## Computed formation energy, degree of spin polarisation near the Fermi level, density of states near the Fermi level and maximum atomic spin moment of crystals of space group C2/m

The table below lists the formation energy, degree of spin polarisation near the Fermi level, density of states near the Fermi level and maximum atomic spin moment of 10 crystals of space group C2/m, calculated with PBEsol in Quantum ESPRESSO.

\begin{tabular}{lrrrr}
\hline
crystal & formation energy (eV/atom) & degree of spin polarisation (\%) & DOS within 0.2 eV of the Fermi level (states/eV per atom) & max. spin moment of an atom (μB) \\
\hline
Mn2CoIr & -0.010 & 9 & 1.47 & 0.41 \\
Co5Si3Ge2 & -0.321 & 1 & 0.59 & 0.55 \\
Ta2MnCrW2 & -0.021 & 19 & 1.20 & 0.61 \\
Na2VMoO4 & -1.901 & 1 & 0.37 & 1.14 \\
KBaFe4As4 & -0.427 & 23 & 0.80 & 1.29 \\
Co4Ru & 0.137 & 26 & 1.47 & 1.56 \\
CoPt & -0.059 & 65 & 1.04 & 1.93 \\
Co2NiPt3 & -0.033 & 65 & 1.07 & 1.95 \\
ScFeBi2O6 & -1.681 & 75 & 0.43 & 2.41 \\
Fe2Co5 & 0.037 & 64 & 0.95 & 2.49 \\
\hline
\end{tabular}

- Co4Ru has the highest formation energy in the table, 0.137 eV/atom, and Na2VMoO4 the lowest, -1.901 eV/atom.
- Crystals with a higher formation energy mostly have a higher density of states near the Fermi level as well.
- Fe2Co5 and Ta2MnCrW2 go against this. The formation energy of Fe2Co5 is higher (0.037 eV/atom against -0.021 eV/atom), but its density of states near the Fermi level is lower than that of Ta2MnCrW2 (0.95 states/eV per atom against 1.20 states/eV per atom).
- If you separate the 6 crystals that contain cobalt from the others, the mean formation energy comes to -0.042 eV/atom for them and -1.008 eV/atom for the rest.

Keep in mind that these calculations say nothing about whether each crystal can actually be made. Some of them are known only on paper.